# Table of formation energies for crystals that contain lead

Listed here are 8 crystals that contain lead together with their formation energies, as calculated in VASP at the PBE level. The mean atomic mass is not a calculated result but follows directly from the formula.

| crystal | mean atomic mass (u) | formation energy (eV/atom) |
|---|---|---|
| BaSrPb2O6 (Cmmm) | 73.5 | -1.6754 |
| TiRuPb2O6 (Pmm2) | 65.9 | -1.6353 |
| Ti2SnPbS6 (P4/mmm) | 61.4 | -0.7084 |
| Cd3Pb3Te5S (Pmmm) | 135.7 | -0.3015 |
| Na8Al3InPb4 (P-6m2) | 75.5 | -0.0020 |
| LiSiPb (P6_3/mmc) | 80.7 | 0.1454 |
| AlPb2 (I4/mmm) | 147.1 | 0.1669 |
| SiGe2Pb (I-42d) | 95.1 | 0.1721 |

The highest formation energy here belongs to SiGe2Pb (0.1721 eV/atom), and the lowest to BaSrPb2O6 (-1.6754 eV/atom). There is a broad tendency for the mean atomic mass and the formation energy to rise together, with some exceptions. Compare BaSrPb2O6 and Ti2SnPbS6: the mean atomic mass is higher for BaSrPb2O6 (73.5 u as opposed to 61.4 u), yet the formation energy of BaSrPb2O6 is lower, at -1.6754 eV/atom against -0.7084 eV/atom.